### Point defects in crystals that contain ruthenium: defect formation energy and outward shift of the neighbours

For 11 point defects in crystals that contain ruthenium we tabulate the defect formation energy and outward shift of the neighbours. These are computed results, obtained with PBE using VASP.

| crystal | crystal structure | defect | defect formation energy (eV) | mean outward shift of neighbours (Å) |
|---|---|---|---|---|
| Ru5Si3 | Pbam | Si vacancy (13-fold site), cell of 31 atoms | 3.519 | -0.028 |
| TiTaRu2 | P4/mmm | Ta-on-Ru antisite, cell of 32 atoms | 0.338 | 0.018 |
| LaRuSi | P4/nmm | La vacancy, cell of 23 atoms | 2.883 | -0.016 |
| TiNbRu2 | P4/mmm | Ru-on-Ti antisite, cell of 32 atoms | 2.645 | 0.106 |
| NiRuSi2 | Pmn2_1 | Ru-on-Ni antisite, cell of 32 atoms | 0.426 | 0.020 |
| Sr2NbRuO6 | I4/m | Sr vacancy, cell of 29 atoms | 4.629 | 0.038 |
| PdRuSi4 | R-3m | Si-on-Ru antisite, cell of 24 atoms | 1.833 | 0.071 |
| Al3NiRu | I4mm | Ru-on-Ni antisite, cell of 25 atoms | -0.241 | 0.002 |
| AlRhRu | I4mm | Rh vacancy, cell of 26 atoms | 1.728 | -0.013 |
| RbLaRu2O6 | P4/mmm | O vacancy (site 1 of 3), cell of 29 atoms | 2.535 | -0.052 |
| RuSb2 | Pnnm | Sb-on-Ru antisite, −2.4% biaxial strain in the (001) plane, cell of 24 atoms | 2.879 | 0.260 |

Knowing the defect formation energy of a crystal here tells us little about its outward shift of the neighbours. The defect formation energy hardly separates the La vacancy in LaRuSi (2.883 eV) from the Sb-on-Ru antisite in RuSb2 (2.879 eV). The outward shift of the neighbours, by contrast, does: -0.016 Å against 0.260 Å. The outward shift of the neighbours ranges from -0.052 Å for the O vacancy in RbLaRu2O6 up to 0.260 Å for the Sb-on-Ru antisite in RuSb2.

For the defects, which are neutral, the energies are quoted relative to exchanging atoms with the pure elements.